## Numerical experiment: surface energy, work function and net spin moment per atom of films with (100) faces that contain copper

The table lists the surface energy, work function and net spin moment per atom of 9 films with (100) faces that contain copper, all calculated with PBE in GPAW.

```
crystal         crystal structure    film  surface energy (J/m²)  work function (eV)  net moment per atom (μB)
CeCuAgGe2(100)              I-4m2   4.2 Å                   1.08                 3.8                     0.141
VCoCu(100)                   I4mm   7.5 Å                   2.48                 4.2                     0.260
Co2Cu4Ag(100)                C2/m  10.5 Å                   1.70                 4.5                     0.503
Co3NiCu2(100)                C2/m   4.1 Å                   1.73                 4.9                     1.010
Ni3Cu(100)                 I4/mmm   5.3 Å                   2.08                 4.9                     0.493
CeCu2SiGe(100)               I4mm   4.1 Å                   1.40                 3.9                     0.162
CoCu(100)                    C2/m  14.4 Å                   1.65                 4.9                     0.840
BaCoCuAs2(100)              I-4m2   4.1 Å                   0.58                 4.3                     0.029
Co2Cu(100)                   C2/m   9.0 Å                   1.96                 4.5                     1.111
```

Of the crystals in the table, Co2Cu(100) has the largest net spin moment per atom, at 1.111 μB, and BaCoCuAs2(100) the smallest, at 0.029 μB. The net spin moment per atom and the work function broadly go together: crystals whose net spin moment per atom is larger mostly have a larger work function. An exception is Co2Cu(100): its net spin moment per atom is larger than that of Ni3Cu(100) (1.111 μB against 0.493 μB), yet its work function is smaller (4.5 eV against 4.9 eV).